For 8 films with (11-20) faces, the surface energy and mean nearest-neighbour distance were calculated with MACE-MPA-0 in MACE 0.3.16. The results follow.

| crystal | crystal structure | film | surface energy (J/m²) | mean nearest-neighbour distance (Å) |
|---|---|---|---|---|
| TaCu(11-20) | R-3m | 6.9 Å | 1.86 | 2.6383 |
| CoPt(11-20) | R-3m | 6.8 Å | 2.05 | 2.5514 |
| Al3CoCu(11-20) | P3m1 | 8.1 Å | 1.48 | 2.4095 |
| RbLuSO(11-20) | R3m | 7.4 Å | 0.28 | 2.3906 |
| HfBe2(11-20) | P6/mmm | 9.4 Å | 2.11 | 2.3274 |
| ZrTiNbN3(11-20) | P3m1 | 7.7 Å | 2.09 | 2.0906 |
| TaVN2(11-20) | P-6m2 | 7.1 Å | 1.97 | 2.0144 |
| GaBiO3(11-20) | R3c | 11.0 Å | 0.73 | 1.9543 |

Within this set, the surface energy does not follow the mean nearest-neighbour distance in any recognizable way. The highest surface energy in the table belongs to HfBe2(11-20) (2.11 J/m²), the lowest to RbLuSO(11-20) (0.28 J/m²).